**Outward shift of the neighbours, maximum shift of a host atom and maximum atomic spin moment of point defects in crystals that contain aluminium**

The outward shift of the neighbours, maximum shift of a host atom and maximum atomic spin moment shown here for 10 point defects in crystals that contain aluminium were obtained by calculation, with PBEsol as the method and Quantum ESPRESSO 7.5 as the program.

<table>
<tr><th>crystal</th><th>crystal structure</th><th>defect</th><th>mean outward shift of neighbours (Å)</th><th>max. shift of a host atom (Å)</th><th>max. spin moment of an atom (μB)</th></tr>
<tr><td>Al2FeB6</td><td>C2/m</td><td>B-on-Al antisite, cell of 27 atoms</td><td>-0.01</td><td>0.1</td><td>1.8</td></tr>
<tr><td>VAlFeCo</td><td>F-43m</td><td>Co-on-Fe antisite, cell of 32 atoms</td><td>0.01</td><td>0.0</td><td>0.9</td></tr>
<tr><td>AlCo</td><td>R-3m</td><td>Al-on-Co antisite, cell of 32 atoms</td><td>0.04</td><td>0.1</td><td>0.7</td></tr>
<tr><td>GaAlP2</td><td>R3m</td><td>Ga vacancy, +4.5% biaxial strain in the (0001) plane, cell of 27 atoms</td><td>0.10</td><td>0.2</td><td>0.3</td></tr>
<tr><td>Al2O3</td><td>R-3c</td><td>Al vacancy, cell of 39 atoms</td><td>0.15</td><td>0.2</td><td>0.4</td></tr>
<tr><td>YSc4Al2N7</td><td>Cm</td><td>Sc vacancy (site 4 of 4), cell of 41 atoms</td><td>0.16</td><td>0.3</td><td>0.1</td></tr>
<tr><td>ScAl2InO6</td><td>R3</td><td>Al vacancy (site 2 of 2), cell of 39 atoms</td><td>0.19</td><td>0.3</td><td>0.3</td></tr>
<tr><td>Ga3AlN4</td><td>P-43m</td><td>Al vacancy, cell of 31 atoms</td><td>0.23</td><td>0.2</td><td>0.5</td></tr>
<tr><td>Sc2AlGaO6</td><td>R3</td><td>Al vacancy, cell of 39 atoms</td><td>0.23</td><td>0.3</td><td>0.3</td></tr>
<tr><td>LaYAl2O6</td><td>Imm2</td><td>Y vacancy, cell of 39 atoms</td><td>0.24</td><td>0.3</td><td>0.3</td></tr>
</table>

As a rule, though not a strict one, the crystals with a larger outward shift of the neighbours are also those with a larger maximum shift of a host atom. One exception is the Al vacancy in Ga3AlN4 compared with the Sc vacancy in YSc4Al2N7. Although the outward shift of the neighbours of the Al vacancy in Ga3AlN4 is larger, at 0.23 Å against 0.16 Å, its maximum shift of a host atom of 0.2 Å is smaller than the 0.3 Å of the Sc vacancy in YSc4Al2N7.

The largest outward shift of the neighbours in the table belongs to the Y vacancy in LaYAl2O6, at 0.24 Å, and the smallest to the B-on-Al antisite in Al2FeB6, at -0.01 Å. Grouping by whether they contain oxygen, we find a mean outward shift of the neighbours of 0.20 Å for the 4 that do and 0.09 Å for those that do not.